# Formation energy, effective electron mass, bulk modulus and elastic constant C11 of crystals of four elements

This table gathers 8 crystals of four elements and gives the formation energy, effective electron mass, bulk modulus and elastic constant C11 of each, as r2SCAN predicts them in VASP.

| crystal | structure | formation energy (eV/atom) | electron mass (mₑ) | bulk modulus (GPa) | C11 (GPa) |
|---|---|---|---|---|---|
| Sr2LuFeO6 | Fm-3m | -2.757 | 0.873 | 161.11 | 310.6 |
| KLaSn2O6 | P4/mmm | -2.408 | 0.237 | 168.66 | 311.4 |
| YSc2AlN4 | R-3m | -1.846 | 0.292 | 206.63 | 385.9 |
| Ga2CuAgO4 | P-6m2 | -1.494 | 0.450 | 169.29 | 264.8 |
| KPb2PCl2 | P-6m2 | -1.075 | 0.572 | 34.81 | 50.6 |
| ScGaAg2S4 | I-42m | -0.943 | 1.061 | 65.46 | 78.9 |
| Al4SeC2S | I-4 | -0.675 | 0.316 | 116.29 | 181.9 |
| AlBSbP | P3m1 | -0.151 | 0.264 | 92.59 | 190.7 |

Where the elastic constant C11 is higher, the bulk modulus tends to be higher too. The trend does not hold for Sr2LuFeO6 and Ga2CuAgO4. The elastic constant C11 of Sr2LuFeO6 (310.6 GPa) exceeds that of Ga2CuAgO4 (264.8 GPa), while the bulk modulus of Sr2LuFeO6 (161.11 GPa) is lower than the 169.29 GPa of Ga2CuAgO4. No crystal here has an elastic constant C11 above that of YSc2AlN4, 385.9 GPa, and none falls below that of KPb2PCl2, 50.6 GPa.